The following mean nearest-neighbour distance, shear modulus and transverse speed of sound of 15 crystals that contain magnesium were calculated with VASP at the PBEsol level.

```
crystal,structure,mean nearest-neighbour distance (Å),shear modulus (GPa),transverse speed of sound (km/s)
Mg3CdTe4,Cm,2.790,11.60,1.6
MgCdTe2,Cm,2.793,12.14,1.6
MgZnHg2Te4,Pmm2,2.745,15.03,1.5
MgZn2Se2S,I-4m2,2.414,23.10,2.3
MgZn2CdS4,I-42m,2.371,24.12,2.5
MgHgGe2As4,I-4,2.490,25.99,2.2
YbMg2Sb2,P-3m1,2.910,29.58,2.3
SrMgSe2,R-3m,2.857,30.36,2.6
Mg2AuAs,Heusler,2.875,34.50,2.2
MgZnSi2O6,C2/c,1.690,60.53,4.1
SrMgO2,P4/mmm,2.394,73.99,4.1
CaMg2N2,P-3m1,2.209,77.68,5.1
MgPbN2,R-3m,2.302,94.07,3.3
MgGa2GeN4,I-4,1.919,94.44,4.2
MgMn6InC2,Fm-3m,2.084,96.47,3.7
```

Crystals with a higher transverse speed of sound mostly have a higher shear modulus as well, though not without exception. MgZn2CdS4 and Mg2AuAs go against this tendency: MgZn2CdS4 has the higher transverse speed of sound (2.5 km/s against 2.2 km/s), yet its shear modulus is lower (24.12 GPa against 34.50 GPa).

The same deviation occurs for CaMg2N2 and MgMn6InC2. With a transverse speed of sound of 5.1 km/s against 3.7 km/s, CaMg2N2 has the higher transverse speed of sound, while its shear modulus (77.68 GPa) is lower than that of MgMn6InC2 (96.47 GPa). Among these crystals, the highest shear modulus belongs to MgMn6InC2 and the lowest shear modulus to Mg3CdTe4.